## Calculated volume per atom and Grüneisen parameter of crystals of three elements

The table below lists the volume per atom and Grüneisen parameter of 6 crystals of three elements, all calculated with PBEsol in VASP.

```
crystal            volume per atom (Å³)  Grüneisen parameter at 300 K
Mg4TeSe3 (Cm)                      27.8                           0.4
HfTiH4 (P4/mmm)                     7.7                           1.2
Y3Cu2Au (P-3m1)                    20.9                           1.6
HfTaC2 (P-3m1)                     12.2                           1.7
Nb6IrSn (Pm-3)                     17.3                           1.8
HfAlAu2 (Heusler)                  17.4                           2.4
```

For volume per atom, Mg4TeSe3 sits at the upper end of the table with 27.8 Å³ and HfTiH4 at the lower end with 7.7 Å³. The Grüneisen parameter and the volume per atom show no clear relation to each other here. A mean volume per atom of 12.4 Å³ for the 3 crystals that contain hafnium compares with 22.0 Å³ for all the others.